Table of substitution energy, change in volume per atom and density of states near the Fermi level for hafnium-doped crystals

This table lists the substitution energy, change in volume per atom and density of states near the Fermi level of 11 hafnium-doped crystals. All values were calculated with r2SCAN in the unnamed plane-wave code.

| crystal | crystal structure | defect | substitution energy (eV) | change in volume (%) | DOS within 0.4 eV of the Fermi level (states/eV per atom) |
|---|---|---|---|---|---|
| TiC | rock salt | Hf-doped, cell of 32 atoms | 0.239 | 1.587 | 0.1 |
| WMo2 | CdI2 type | Hf-doped, cell of 27 atoms | -0.323 | 0.897 | 0.5 |
| Ta2Si | I4/mcm | Hf-doped, cell of 24 atoms | -0.192 | 0.802 | 0.5 |
| W | bcc | Hf-doped, cell of 32 atoms | -0.129 | 0.707 | 0.4 |
| Ta3Nb2VC3 | P3m1 | Hf-doped, cell of 36 atoms | -0.102 | 0.564 | 0.4 |
| Ta2RuW | P4/mmm | Hf-doped, cell of 32 atoms | -0.174 | 0.429 | 0.5 |
| ZrTe | WC type | Hf-doped, cell of 36 atoms | 0.557 | -0.182 | 0.2 |
| ZrN | rock salt | Hf-doped, cell of 32 atoms | 0.072 | -0.219 | 0.3 |
| Zr5Ge3 | P6_3/mcm | Hf-doped, cell of 32 atoms | 0.261 | -0.224 | 0.5 |
| Sc5Ge3 | P6_3/mcm | Hf-doped, cell of 32 atoms | 0.519 | -0.261 | 0.6 |
| Pa3Sb4 | I-43d | Hf-doped, cell of 28 atoms | 0.697 | -1.067 | 2.1 |

In most cases a higher substitution energy goes with a smaller change in volume per atom. Compare Hf-doped TiC with Hf-doped Ta2RuW. The substitution energy is 0.239 eV for Hf-doped TiC and -0.174 eV for Hf-doped Ta2RuW. By the tendency, you would expect the opposite of what we find: the change in volume per atom of Hf-doped TiC is larger, 1.587 % against 0.429 %. The mean change in volume per atom is -0.208 % for the 3 crystals that contain zirconium. It is 0.457 % for all the others. The defects are neutral. Their energies are for atoms exchanged with the pure elements.